## Calculated maximum atomic spin moment and formation energy for crystals of space group Fd-3m

Below are the maximum atomic spin moment and formation energy of 12 crystals of space group Fd-3m. The calculations used PBEsol as implemented in VASP. The mean atomic mass was obtained from the formula and is not an output of the runs.

| crystal | mean atomic mass (u) | max. spin moment of an atom (μB) | formation energy (eV/atom) |
|---|---|---|---|
| NiPd | 82.6 | 0.81 | 0.0790 |
| Y2Mn2Se7 | 76.4 | 3.08 | -0.9935 |
| CoNi | 58.8 | 1.60 | 0.0065 |
| Y2Mn2S7 | 46.6 | 2.84 | -1.2021 |
| Fe3S4 | 42.3 | 1.46 | -0.4881 |
| MnS2 | 39.7 | 2.74 | -0.5868 |
| CrS2 | 38.7 | 2.23 | -0.5599 |
| Y2Mn2O7 | 36.3 | 2.77 | -2.7287 |
| Mn3O4 | 32.7 | 3.97 | -1.6092 |
| TiCrN2 | 32.0 | 2.25 | -1.2486 |
| Fe3N4 | 31.9 | 1.47 | 0.0211 |
| Fe3C4 | 30.8 | 1.29 | 1.1155 |

Of all entries, Mn3O4 has the largest maximum atomic spin moment (3.97 μB) and NiPd the smallest maximum atomic spin moment (0.81 μB). Crystals with a larger maximum atomic spin moment mostly have a lower formation energy. The tendency does not hold for Y2Mn2Se7 and Y2Mn2O7. Although Y2Mn2Se7 has a larger maximum atomic spin moment (3.08 μB against 2.77 μB), its formation energy of -0.9935 eV/atom is higher than the -2.7287 eV/atom of Y2Mn2O7. The maximum atomic spin moment hardly separates MnS2 (2.74 μB) from Y2Mn2O7 (2.77 μB). Their formation energies, -0.5868 eV/atom and -2.7287 eV/atom, are clearly apart.